**Data brief on crystals that contain lanthanum: band gaps**

I ran PBE calculations in SIESTA on 10 crystals that contain lanthanum, and the table below collects their band gaps. All calculations start from structures relaxed with LDA. The mean atomic mass is not a calculated result. It follows directly from the formula.

\begin{tabular}{lrr}
\hline
crystal & band gap (eV) & mean atomic mass (u) \\
\hline
LaLu3B (Pm-3m) & 0.000 & 134.93 \\
LaGe2 (P6/mmm) & 0.000 & 94.72 \\
La2Mn3AuSi4 (P-4m2) & 0.000 & 75.19 \\
LaTaO4 (P-4m2) & 1.981 & 63.98 \\
LaYO3 (Cm) & 3.347 & 55.16 \\
La2AlRuO6 (Fm-3m) & 0.000 & 50.19 \\
LaFeO3 (cubic perovskite) & 0.000 & 48.55 \\
LaScO3 (P3m1) & 3.643 & 46.37 \\
NaLaZr2O6 (Amm2) & 3.382 & 44.03 \\
LaAlO3 (cubic perovskite) & 3.555 & 42.78 \\
\hline
\end{tabular}

I see a tendency for a larger band gap to go with a lower mean atomic mass. It is not without exceptions. LaTaO4 and LaFeO3 do not fit the tendency. With 1.981 eV against 0.000 eV, LaTaO4 has the larger band gap, while its mean atomic mass of 63.98 u is higher than the 48.55 u of LaFeO3.